### Crystals that contain tin: band gaps

For 9 crystals that contain tin, the band gaps shown below come from calculations with DD-r2SCANH, run in VASP 6.6.1. The structures themselves come from an earlier relaxation with HSE06. Mean atomic mass comes straight from the formula rather than from the calculations.

```json
[
  {"crystal": "SnSe2 (Fd-3m)", "band gap (eV)": 1.3, "mean atomic mass (u)": 92.2},
  {"crystal": "Sn4Se7S (R3m)", "band gap (eV)": 1.3, "mean atomic mass (u)": 88.3},
  {"crystal": "Sn4Se5S3 (Cm)", "band gap (eV)": 1.4, "mean atomic mass (u)": 80.5},
  {"crystal": "Sn2SeS3 (R-3m)", "band gap (eV)": 1.9, "mean atomic mass (u)": 68.8},
  {"crystal": "SrSnO3 (cubic perovskite)", "band gap (eV)": 4.3, "mean atomic mass (u)": 50.9},
  {"crystal": "SnO2 (Fd-3m)", "band gap (eV)": 5.1, "mean atomic mass (u)": 50.2},
  {"crystal": "SnO2 (rutile)", "band gap (eV)": 3.9, "mean atomic mass (u)": 50.2},
  {"crystal": "SrCaSn2O6 (P4/mmm)", "band gap (eV)": 4.5, "mean atomic mass (u)": 46.1},
  {"crystal": "Sr2TiSnO6 (I4/m)", "band gap (eV)": 5.7, "mean atomic mass (u)": 43.8}
]
```

Where the band gap is larger, the mean atomic mass is mostly lower. SrSnO3 and SnO2 (rutile) go against this tendency. SrSnO3 has the larger band gap (4.3 eV against 3.9 eV), yet its mean atomic mass is higher than that of SnO2 (rutile): 50.9 u compared with 50.2 u. The 4 crystals that contain selenium have a mean band gap of 1.5 eV, the others one of 4.7 eV.